Here I report calculated defect formation energy and maximum shift of a host atom for 11 sulfur interstitials. All values come from PET-OMat-S calculations carried out in UPET 0.3.1.

\begin{tabular}{lrrrr}
\hline
crystal & crystal structure & defect & defect formation energy (eV) & max. shift of a host atom (Å) \\
\hline
ZnS & zinc blende & S interstitial, cell of 33 atoms & 4.01 & 1.03 \\
MnS & R-3m & S interstitial, cell of 29 atoms & 3.44 & 0.97 \\
LaMo6S8 & R-3 & S interstitial, cell of 31 atoms & 1.91 & 0.65 \\
Ge3TeSeS & Cm & S interstitial, −1.5\% biaxial strain in the (11-20) plane, cell of 25 atoms & 1.49 & 1.04 \\
Cd3Hg3Se5S & P3m1 & S interstitial, cell of 37 atoms & 1.24 & 1.41 \\
Pb2SeS & R-3m & S interstitial, cell of 29 atoms & 1.18 & 0.98 \\
Cd4Hg2TeS5 & Cm & S interstitial, cell of 25 atoms & 1.15 & 1.09 \\
ZnCd2Se2S & Imm2 & S interstitial, cell of 31 atoms & 1.09 & 1.07 \\
Ga3In2P3S3 & Pmm2 & S interstitial, cell of 34 atoms & 0.81 & 1.28 \\
Li2CuS2 & P-4m2 & S interstitial, cell of 31 atoms & 0.34 & 1.11 \\
Rb4VS4 & P-43m & S interstitial, cell of 37 atoms & 0.20 & 1.21 \\
\hline
\end{tabular}

In general, the defect formation energy is lower where the maximum shift of a host atom is larger, although the trend is not strict. Compare the S interstitial in Cd3Hg3Se5S and the S interstitial in ZnCd2Se2S. The maximum shift of a host atom of the S interstitial in Cd3Hg3Se5S is larger (1.41 Å against 1.07 Å), but its defect formation energy is higher (1.24 eV against 1.09 eV), contrary to the tendency.

Of all entries, the S interstitial in ZnS has the highest defect formation energy (4.01 eV) and the S interstitial in Rb4VS4 the lowest (0.20 eV). The S interstitial in ZnS and the S interstitial in Ge3TeSeS have nearly the same maximum shift of a host atom (1.03 Å and 1.04 Å) but clearly different defect formation energies (4.01 eV and 1.49 eV). The energies I report are for neutral defects, where the exchanged atoms come from or go to the pure elements.